## Computed values of electron affinity, ionisation energy and minimum direct gap for films that contain tellurium

Calculated values of the electron affinity, ionisation energy and minimum direct gap are given below for 6 films that contain tellurium. They were obtained with BEEF-vdW, using VASP 6.6.1. The geometries had been obtained in advance by relaxation with HSE06.

| crystal | crystal structure | film | electron affinity (eV) | ionisation energy (eV) | minimum direct gap (eV) |
|---|---|---|---|---|---|
| Sr5TeSe4(001) | I4/m | 12.6 Å | 2.48 | 4.795 | 2.32 |
| Pb2TeSe(010) | C2/m | 4.4 Å | 3.66 | 4.979 | 1.45 |
| Zn4CdTe4Se(100) | Imm2 | 4.3 Å | 3.51 | 5.689 | 2.18 |
| Mg2Cd3Te3Se2(010) | Cm | 4.5 Å | 3.67 | 5.954 | 2.28 |
| LaBiTeO2(100) | I4mm | 6.1 Å | 4.45 | 4.668 | 0.22 |
| SnPb4TeSe4(010) | R3m | 8.7 Å | 3.79 | 4.734 | 0.99 |

At one end of the range lies Mg2Cd3Te3Se2(010), with an ionisation energy of 5.954 eV, and at the other end lies LaBiTeO2(100), with an ionisation energy of 4.668 eV. The ionisation energy and the minimum direct gap are broadly related in the same sense, a higher ionisation energy usually going with a larger minimum direct gap. Comparison of Zn4CdTe4Se(100) with Sr5TeSe4(001) shows a departure from this pattern. The ionisation energy of Zn4CdTe4Se(100) is higher (5.689 eV compared with 4.795 eV), whereas its minimum direct gap is smaller (2.18 eV compared with 2.32 eV).